The following table gives calculated values of change in volume per atom and density of states near the Fermi level for 18 point defects in crystals that contain titanium. The calculations were carried out in VASP at the PBEsol level.

```
crystal     crystal structure                      defect  change in volume (%)  DOS within 0.4 eV of the Fermi level (states/eV per atom)
Ti3InC                  Pm-3m                    12.5% Mg                   0.1                                                      0.690
TiN                 rock salt                    12.5% Nb                   1.7                                                      0.394
TiTaNb2C2                P3m1  Hf-doped, cell of 24 atoms                   0.9                                                      0.638
Ti2NbN3                I4/mmm  Sn-doped, cell of 30 atoms                   1.6                                                      0.433
Ti5C2N3                  R-3m                     16.7% B                   0.7                                                      0.318
TiPt8                  I4/mmm                    6.25% Ni                  −1.5                                                      0.868
Ti2CN                    R-3m                       25% W                   1.6                                                      0.329
Ti4Al2CN                P-3m1                      25% Ga                  −0.5                                                      0.418
TiTa2NbCo8               P3m1                    4.17% Al                   0.8                                                      1.380
TiNbAl2Ru4             P4/mmm  Si-doped, cell of 32 atoms                  −0.5                                                      0.552
TiCd                   P4/nmm                      25% Pb                   5.7                                                      0.723
TiVBe4                  F-43m                    12.5% Zr                   1.3                                                      0.641
TiPdSi2                P4/mmm                    12.5% Ga                   0.6                                                      0.496
ZrTiVN3                  P3m1                    8.33% Cl                   5.3                                                      0.404
TiNbAlC                 P-6m2                      25% Sn                   1.6                                                      0.366
HfTi2N3                I4/mmm   B-doped, cell of 30 atoms                   1.3                                                      0.383
ZrTiSi4                  F222  Nb-doped, cell of 36 atoms                  −1.1                                                      0.339
Ti7C2N5                  C2/m                       20% P                   8.6                                                      0.393
```

In the present set, the density of states near the Fermi level varies without any clear dependence on the change in volume per atom.